## Calculated band gap, longitudinal speed of sound and c-axis phonon-limited electron mobility at 300 K for a set of crystals that contain phosphorus

For 6 crystals that contain phosphorus, the band gap, longitudinal speed of sound and c-axis phonon-limited electron mobility at 300 K given here were obtained from calculations with PBEsol, performed in Quantum ESPRESSO. Mobilities combine HSE06 bands (VASP) with GGA electron–phonon couplings (Quantum ESPRESSO).

| crystal | band gap (eV) | longitudinal speed of sound (km/s) | c-axis phonon-limited electron mobility at 300 K (cm²/(V s)) |
|---|---|---|---|
| B2SbP (R3m) | 0.292 | 7.449 | 600 |
| AlB2P3 (I-4m2) | 0.439 | 9.602 | 272 |
| Al2AsP (P3m1) | 1.588 | 6.608 | 102 |
| AgPN2 (I-42d) | 1.980 | 6.994 | 208 |
| BPS4 (I-4) | 2.191 | 5.490 | 39 |
| LiPN2 (I-42d) | 3.633 | 9.563 | 288 |

Of all the entries, B2SbP shows the highest c-axis phonon-limited electron mobility at 300 K (600 cm²/(V s)), while BPS4 shows the lowest c-axis phonon-limited electron mobility at 300 K (39 cm²/(V s)). The table shows a tendency for the c-axis phonon-limited electron mobility at 300 K to increase along with the longitudinal speed of sound, such that crystals with a higher longitudinal speed of sound mostly have a higher c-axis phonon-limited electron mobility at 300 K. One deviation concerns AlB2P3 and B2SbP. The longitudinal speed of sound is higher for AlB2P3, at 9.602 km/s against 7.449 km/s, but the c-axis phonon-limited electron mobility at 300 K of AlB2P3, 272 cm²/(V s), is lower than that of B2SbP, 600 cm²/(V s). Band gaps from PBEsol are, as a rule, somewhat smaller than the measured ones.